**How crystals with the fluorite structure compare in density of states near the Fermi level, density, Fermi velocity and lattice parameter a**

VASP 6.6.1 calculations at the AM05 level supplied the density of states near the Fermi level, density, Fermi velocity and lattice parameter a of the 8 crystals with the fluorite structure collected here.

| crystal | DOS within 0.2 eV of the Fermi level (states/eV per atom) | density (g/cm³) | mean Fermi velocity (×10⁵ m/s) | a (Å) |
|---|---|---|---|---|
| VO2 | 0.65 | 5.3 | 1.49 | 4.697 |
| LuH2 | 0.19 | 9.6 | 7.24 | 4.968 |
| CoSi2 | 0.34 | 5.1 | 7.60 | 5.303 |
| LuN2 | 1.21 | 9.0 | 3.59 | 5.307 |
| NiSi2 | 0.30 | 4.9 | 6.55 | 5.377 |
| CoMo2 | 1.29 | 9.2 | 3.37 | 5.655 |
| PtSn2 | 0.34 | 10.7 | 8.89 | 6.446 |
| LuBr2 | 0.87 | 7.0 | 3.60 | 6.812 |

The highest density of states near the Fermi level in the table belongs to CoMo2, at 1.29 states/eV per atom, and the lowest density of states near the Fermi level to LuH2, at 0.19 states/eV per atom. As a rule, though not without exceptions, the Fermi velocity is lower where the density of states near the Fermi level is higher.

LuN2 and VO2 do not fit the pattern. The density of states near the Fermi level of LuN2, 1.21 states/eV per atom, is higher than that of VO2, 0.65 states/eV per atom, but its Fermi velocity is higher: 3.59 ×10⁵ m/s versus 1.49 ×10⁵ m/s. PtSn2 and LuH2 break the pattern as well. At 0.34 states/eV per atom, PtSn2 has the higher density of states near the Fermi level of the two, compared with 0.19 states/eV per atom for LuH2, and its Fermi velocity is nevertheless higher, at 8.89 ×10⁵ m/s against 7.24 ×10⁵ m/s.